Computed transverse speed of sound, density and bulk modulus of selected crystals that contain platinum

Calculations were carried out with SevenNet at the SevenNet-l3i5 level for 18 crystals that contain platinum. The transverse speed of sound, density and bulk modulus obtained are listed below.

```
crystal	transverse speed of sound (km/s)	density (g/cm³)	bulk modulus (GPa)
PtP2 (C2/c)	2.2	8.14	95.09
Mg2Pt3O8 (R-3m)	2.0	8.00	117.46
NiPtAs4 (P2_1/c)	2.2	8.79	126.94
MgPtO2 (R-3m)	2.3	8.85	136.43
Pt4Se3S (Pm-3m)	1.7	12.02	137.89
LaZn2Pt3 (Cmmm)	1.7	12.68	139.99
AgPt (P4/mmm)	1.6	14.97	154.19
MnFeNiPt (Pmmm)	2.1	11.94	156.60
Au3Pt (Cu3Au type)	1.2	18.82	170.87
NiPt4WMoSi5 (Pm)	2.0	11.74	189.00
CoPtSi (half-Heusler)	1.8	11.12	190.44
MnFeCoPt (Pmmm)	2.5	12.08	193.04
AlPt2 (P6_3/mmc)	1.3	15.33	198.25
MnFeNi9Pt (Amm2)	2.7	10.17	200.67
CoCu3Pt3 (Imm2)	1.6	14.69	205.43
AuPt7 (Fm-3m)	1.6	20.32	227.72
CoNi2Pt (P2/m)	2.5	12.59	228.20
Ni2Pt3Ir5 (Cm)	2.2	19.29	235.71
```

The density and the bulk modulus are found to rise together in most cases. Not every pair fits. For LaZn2Pt3 the density is 12.68 g/cm³ and the bulk modulus is 139.99 GPa. For MnFeNi9Pt they are 10.17 g/cm³ and 200.67 GPa. The bulk modulus of LaZn2Pt3 is lower, although its density is higher. The density ranges from 8.00 g/cm³ for Mg2Pt3O8 to 20.32 g/cm³ for AuPt7.